### Calculated defect formation energy and outward shift of the neighbours of sulfur vacancies in crystals that contain sulfur

The table below lists the defect formation energy and outward shift of the neighbours of 12 sulfur vacancies in crystals that contain sulfur, all calculated with MACE-MPA-0+D3(BJ) in MACE 0.3.16.

| crystal | crystal structure | defect | defect formation energy (eV) | mean outward shift of neighbours (Å) |
|---|---|---|---|---|
| ZrHfTi2S8 | P2/m | S vacancy (next to 2 Hf and 1 Ti), cell of 23 atoms | 3.3 | 0.11 |
| ZrSn3Se5S3 | Pm | S vacancy (next to 1 Sn and 2 Zr), cell of 23 atoms | 2.4 | -0.07 |
| Cd5SeS4 | R3m | S vacancy (site 1 of 4), cell of 29 atoms | 2.8 | -0.32 |
| Bi2SO2 | I4/mmm | S vacancy, cell of 24 atoms | 2.5 | 0.02 |
| Zn2SeS | P3m1 | S vacancy (site 1 of 2), cell of 31 atoms | 4.0 | -0.11 |
| In4Se3S | P3m1 | S vacancy, cell of 31 atoms | 2.7 | -0.17 |
| Na3AgS2 | Ibam | S vacancy, cell of 23 atoms | 3.9 | -0.57 |
| ZrHf3Se3S5 | Pm | S vacancy (site 4 of 5), cell of 23 atoms | 3.8 | 0.14 |
| Zn2CdHg3Se3S3 | P31m | S vacancy (next to 1 Cd and 3 Hg), cell of 35 atoms | 1.6 | -0.39 |
| ZrHf2TiS8 | P2/m | S vacancy (next to 2 Hf and 1 Zr), cell of 23 atoms | 3.4 | 0.10 |
| W2Se3S | P3m1 | S vacancy, cell of 23 atoms | 3.7 | -0.08 |
| ZrHfSeS3 | P3m1 | S vacancy (site 1 of 3), cell of 23 atoms | 3.9 | 0.15 |

The S vacancy in ZrHfSeS3 stands out with the largest outward shift of the neighbours in the table (0.15 Å), while the smallest outward shift of the neighbours belongs to the S vacancy in Na3AgS2 (-0.57 Å). The outward shift of the neighbours and the defect formation energy seem to vary independently in this set of crystals, with no clear pattern linking them. The defects are taken as neutral. Their energies are given for atoms exchanged with the pure elements.